### Films with (110) faces that contain phosphorus: calculated mean nearest-neighbour distance and surface energy

Using UPET at the PET-OMat-S level, the mean nearest-neighbour distance and surface energy were computed for 12 films with (110) faces that contain phosphorus, and the table below reports them.

```
crystal        crystal structure    film  mean nearest-neighbour distance (Å)  surface energy (J/m²)
Sr2InPO6(110)              Fm-3m  10.9 Å                                1.958                   1.39
BPC2(110)                 P222_1   5.7 Å                                1.609                   1.63
In3AsP2(110)                P4mm   5.6 Å                                2.578                   0.28
GaAlP2(110)                I-42d   7.7 Å                                2.352                   0.82
GaInP2(110)                I-42d   8.0 Å                                2.412                   0.64
K3GaP2(110)                 C2/c  14.6 Å                                2.717                   0.19
VNiP(110)           half-Heusler   7.6 Å                                2.308                   1.20
FeNiP4(110)                 P2/m   7.5 Å                                2.191                   0.86
AlP(110)             zinc blende  11.6 Å                                2.357                   0.89
GaP(110)             zinc blende   7.7 Å                                2.358                   0.74
LaB5P(110)                  P4mm   5.9 Å                                1.853                   2.03
BP(110)              zinc blende  16.0 Å                                1.949                   1.92
```

Comparing the columns shows that a lower surface energy mostly accompanies a larger mean nearest-neighbour distance, even if the pattern has exceptions. One exception is VNiP(110) compared with FeNiP4(110). Although the mean nearest-neighbour distance of VNiP(110) is larger, at 2.308 Å against 2.191 Å, its surface energy of 1.20 J/m² is higher than the 0.86 J/m² of FeNiP4(110). The largest mean nearest-neighbour distance in this set belongs to K3GaP2(110) (2.717 Å), and the smallest mean nearest-neighbour distance belongs to BPC2(110) (1.609 Å).